### Tin-doped crystals and their change in volume per atom and distance to the site's neighbours

This table holds calculated values for 10 tin-doped crystals. It gives their change in volume per atom and distance to the site's neighbours. PBEsol in VASP was used.

| crystal | crystal structure | defect | change in volume (%) | mean distance to neighbours (Å) |
|---|---|---|---|---|
| Al4CuPt | I422 | Sn-doped, cell of 24 atoms | 1.982 | 3.042 |
| Ni3Pb2S2 | R-3m | Sn-doped, −1.5% biaxial strain in the (0001) plane, cell of 28 atoms | -0.981 | 2.653 |
| AlN | wurtzite | Sn-doped, cell of 48 atoms | 2.307 | 2.154 |
| AlGa3In4N8 | P3m1 | Sn-doped, cell of 48 atoms | 0.286 | 2.074 |
| ScGaN2 | P3m1 | Sn-doped, cell of 36 atoms | 2.166 | 2.146 |
| Ga5As4P | R3m | Sn-doped, cell of 40 atoms | 1.816 | 2.568 |
| Al3GaAs2P2 | Pm | Sn-doped, cell of 32 atoms | 1.459 | 2.581 |
| LaCuSi | P6_3/mmc | Sn-doped, cell of 24 atoms | 2.124 | 2.582 |
| Al5GaAs6 | Pmm2 | Sn-doped, cell of 24 atoms | 2.238 | 2.607 |
| Mn3O4 | I4_1/amd | Sn-doped, cell of 28 atoms | 3.432 | 2.135 |

The change in volume per atom ranges from -0.981 % for Sn-doped Ni3Pb2S2 to 3.432 % for Sn-doped Mn3O4. In this table, the distance to the site's neighbours does not follow the change in volume per atom in any clear way. Sn-doped ScGaN2 and Sn-doped LaCuSi are close in change in volume per atom (2.166 % and 2.124 %). They are far apart in distance to the site's neighbours (2.146 Å and 2.582 Å).